The table below lists the mean nearest-neighbour distance, Debye temperature and formation energy of 13 crystals of space group Fm-3m, all calculated with SevenNet-l3i5 in SevenNet 0.13.0.

```
crystal    mean nearest-neighbour distance (Å)  elastic Debye temperature (K)  formation energy (eV/atom)
SrCaSn2O6                                2.214                         544.15                      −2.116
SrTa2PbO6                                2.210                         377.41                      −2.467
Ba2TiSnO6                                2.195                         521.27                      −2.646
SrEuTi2O6                                2.133                         584.83                      −3.145
KNaZn2F6                                 2.216                         411.90                      −2.541
Rb2WCl6                                  2.673                         110.98                      −1.431
TiIr7                                    2.732                         346.57                      −0.395
FeW3                                     2.707                         265.30                       0.164
SrHf2PbO6                                2.247                         437.88                      −2.957
Cs2WCl6                                  2.701                          99.05                      −1.467
K2NbBiO6                                 2.206                         524.33                      −1.754
Cr3Si                                    2.472                         430.01                      −0.274
K2WCl6                                   2.652                         120.88                      −1.406
```

As a rule, a higher Debye temperature tends to come with a smaller mean nearest-neighbour distance in this table, though not in every case. Compare TiIr7 and Rb2WCl6. TiIr7 has the higher Debye temperature, 346.57 K against 110.98 K. But its mean nearest-neighbour distance, 2.732 Å, is larger than the 2.673 Å of Rb2WCl6. Reading down the Debye temperature column, SrEuTi2O6 has the highest value at 584.83 K, and Cs2WCl6 has the lowest at 99.05 K.